Computed formation energy and density of states near the Fermi level in crystals that contain antimony

In this table you will find 11 crystals that contain antimony. I computed their formation energy and density of states near the Fermi level with PBE, running GPAW. Unlike the other values, the mean atomic mass follows from the chemical formula and not from the calculations.

| crystal | mean atomic mass (u) | formation energy (eV/atom) | DOS within 0.2 eV of the Fermi level (states/eV per atom) |
|---|---|---|---|
| LaTi2SbO6 (R3) | 45 | -2.553 | 0.383 |
| TaPb2SbO6 (P4/mmm) | 81 | -1.560 | 0.188 |
| ZrSbS2 (Pmm2) | 69 | -0.759 | 0.558 |
| TiSbTe2Se2 (Pm) | 97 | -0.494 | 0.375 |
| ScSbTe3 (Immm) | 110 | -0.428 | 0.620 |
| Hf6BiSb (P-6m2) | 175 | -0.110 | 1.224 |
| AuGe2SbTe5 (P3m1) | 122 | -0.045 | 0.655 |
| InCu2Sb (P-6m2) | 91 | -0.029 | 0.318 |
| Mn6AlBSb (P-6) | 54 | -0.020 | 0.987 |
| Cu2Sb (P4/nmm) | 83 | 0.010 | 0.308 |
| SiSb (rock salt) | 75 | 0.292 | 0.440 |

At one end of the range in density of states near the Fermi level stands Hf6BiSb with 1.224 states/eV per atom, at the other TaPb2SbO6 with 0.188 states/eV per atom. I can make out no clear relation between mean atomic mass and density of states near the Fermi level in this table.